## Calculated formation energy, maximum zone-centre phonon frequency without LO shift and mean nearest-neighbour distance for crystals that contain germanium

For each of 15 crystals that contain germanium, the table gives the formation energy, maximum zone-centre phonon frequency without LO shift and mean nearest-neighbour distance as calculated with MACE-MPA-0 in MACE.

\begin{tabular}{lrrr}
\hline
crystal & formation energy (eV/atom) & max. phonon at Γ, no LO shift (cm⁻¹) & mean nearest-neighbour distance (Å) \\
\hline
Si3Ge3N8 (Cc) & -0.6341 & 924.0 & 1.77 \\
TaInGe2O6 (Fm-3m) & -1.5892 & 872.7 & 2.18 \\
Mg4SiGeO8 (I-4) & -2.6843 & 845.7 & 1.79 \\
ZrGe3Sn2O9 (Cmmm) & -1.5905 & 798.3 & 2.05 \\
LiOsGe2O6 (Fm-3m) & -1.0107 & 768.4 & 2.07 \\
HfNbGe2O6 (P4/mmm) & -2.0782 & 736.6 & 2.15 \\
HfGe2SnO8 (Cm) & -2.1980 & 733.6 & 1.94 \\
HfSi3Ge2C2 (Cm) & 0.0415 & 696.6 & 2.06 \\
BaSrGe2O6 (P4/mmm) & -2.2741 & 617.1 & 2.10 \\
Zn2GeO3 (C2) & -1.3748 & 600.5 & 1.94 \\
NiPt3Si2Ge2 (Pm) & -0.5335 & 391.1 & 2.43 \\
EuAlPtGe2 (Imm2) & -0.7591 & 300.1 & 2.62 \\
MgHgGe2As4 (I-4) & -0.1058 & 280.2 & 2.53 \\
GaFe6Ge2 (P-62m) & -0.0543 & 263.6 & 2.46 \\
Ni3PdGe4 (P2\_1/m) & -0.3260 & 254.0 & 2.40 \\
\hline
\end{tabular}

Where the mean nearest-neighbour distance is larger, the maximum zone-centre phonon frequency without LO shift is mostly lower. TaInGe2O6 does not follow this: its mean nearest-neighbour distance is larger than that of Zn2GeO3 (2.18 Å against 1.94 Å), yet its maximum zone-centre phonon frequency without LO shift is higher (872.7 cm⁻¹ against 600.5 cm⁻¹).